Using the unnamed code with r2SCAN, we calculated the basal-plane product of resistivity and mean free path and transverse speed of sound of 6 crystals of space group R-3m. The results are tabulated here.

| crystal | basal-plane product of resistivity and mean free path (×10⁻¹⁶ Ω m²) | transverse speed of sound (km/s) |
|---|---|---|
| SrSi2 | 65.590 | 3.78 |
| ZrNbSi2 | 13.346 | 3.29 |
| ZrMoSi2 | 12.246 | 3.03 |
| Ta2Re3 | 8.802 | 2.86 |
| Re2W3 | 5.808 | 2.94 |
| Ta2Nb3 | 5.606 | 2.08 |

The data show a tendency for transverse speed of sound to be higher where basal-plane product of resistivity and mean free path is larger. Compared with Re2W3, Ta2Re3 has a larger basal-plane product of resistivity and mean free path (8.802 ×10⁻¹⁶ Ω m² versus 5.808 ×10⁻¹⁶ Ω m²) and yet a lower transverse speed of sound (2.86 km/s versus 2.94 km/s). Across the set, basal-plane product of resistivity and mean free path spans 5.606 ×10⁻¹⁶ Ω m² (Ta2Nb3) to 65.590 ×10⁻¹⁶ Ω m² (SrSi2).